# Electron affinity, ionisation energy and band gap across films that contain oxygen

For each of 9 films that contain oxygen, we calculated the electron affinity, ionisation energy and band gap with r2SCAN+D3(BJ)-ATM, using the unnamed code. All calculations start from structures previously relaxed with r2SCAN.

\begin{tabular}{lrrrrr}
\hline
crystal & crystal structure & film & electron affinity (eV) & ionisation energy (eV) & band gap (eV) \\
\hline
ZrHf3O8(100) & Cmmm & 6.8 Å & 3.176 & 7.737 & 4.56 \\
TiO2(11-20) & P6\_222 & 9.5 Å & 4.162 & 7.560 & 3.40 \\
LiNbO3(001) & C2/c & 9.8 Å & 3.272 & 6.509 & 3.24 \\
KNa2AsO4(100) & I-42m & 5.7 Å & 2.192 & 6.195 & 4.00 \\
MgZn4O5(110) & I4/mmm & 8.5 Å & 3.383 & 5.083 & 1.70 \\
AlInCu2O4(10-10) & P-3m1 & 10.6 Å & 4.191 & 4.855 & 0.66 \\
LaYO3(10-10) & R32 & 6.9 Å & 1.340 & 4.575 & 3.23 \\
ScIn2Cu3O6(010) & C2/m & 9.8 Å & 3.491 & 4.355 & 0.86 \\
LiNbO2(11-20) & P6\_3/mmc & 5.7 Å & 2.579 & 2.783 & 0.20 \\
\hline
\end{tabular}

The largest band gap in the table, 4.56 eV, is found for ZrHf3O8(100). At the other end, LiNbO2(11-20) has the smallest band gap, 0.20 eV. Crystals with a larger band gap tend to have a higher ionisation energy as well, though not without exceptions. The rule does not hold for every pair. Although KNa2AsO4(100) has the larger band gap (4.00 eV, compared with 3.40 eV for TiO2(11-20)), its ionisation energy of 6.195 eV is lower than the 7.560 eV of TiO2(11-20).